Point defects in crystals that contain boron compared by density of states near the Fermi level, distance to the site's neighbours and change in volume per atom

The following table gives calculated density of states near the Fermi level, distance to the site's neighbours and change in volume per atom for 10 point defects in crystals that contain boron. The calculations used PBE and were carried out in VASP.

| crystal | crystal structure | defect | DOS within 0.4 eV of the Fermi level (states/eV per atom) | mean distance to neighbours (Å) | change in volume (%) |
|---|---|---|---|---|---|
| LaRu3B2 | P6/mmm | C-doped, cell of 36 atoms | 0.699 | 2.16 | −0.35 |
| VB2 | P6/mmm | C-doped, cell of 24 atoms | 0.452 | 1.68 | −0.46 |
| MgFeB4 | P6/mmm | In-doped, cell of 24 atoms | 0.436 | 2.57 | 3.55 |
| Zn3BN3 | P4/mmm | S-doped, cell of 28 atoms | 0.055 | 2.39 | 4.73 |
| TaB2 | P6/mmm | 25% P, +0.75% biaxial strain in the (0001) plane | 0.334 | 1.98 | 24.80 |
| FeNiB2 | Amm2 | Cu-doped, cell of 24 atoms | 0.417 | 2.20 | 0.87 |
| B13C2 | R-3m | Se-doped, cell of 30 atoms | 0.087 | 1.86 | 3.73 |
| AlInB2P4 | R3m | Si-doped, cell of 32 atoms | 0.128 | 2.35 | 2.76 |
| Co2B | I4/mcm | 12.5% C | 1.035 | 2.12 | −0.19 |
| WB | I4_1/amd | 12.5% P | 0.374 | 2.11 | 4.12 |

Of the crystals listed, TaB2 with 25% P has the largest change in volume per atom (24.80 %) and C-doped VB2 has the smallest change in volume per atom (−0.46 %). Sorting by change in volume per atom and by density of states near the Fermi level gives broadly opposite orders, since crystals with a larger change in volume per atom tend to have a lower density of states near the Fermi level. A counterexample: TaB2 with 25% P (change in volume per atom 24.80 %, density of states near the Fermi level 0.334 states/eV per atom) and Se-doped B13C2 (change in volume per atom 3.73 %, density of states near the Fermi level 0.087 states/eV per atom). The change in volume per atom of TaB2 with 25% P is larger, yet its density of states near the Fermi level is higher.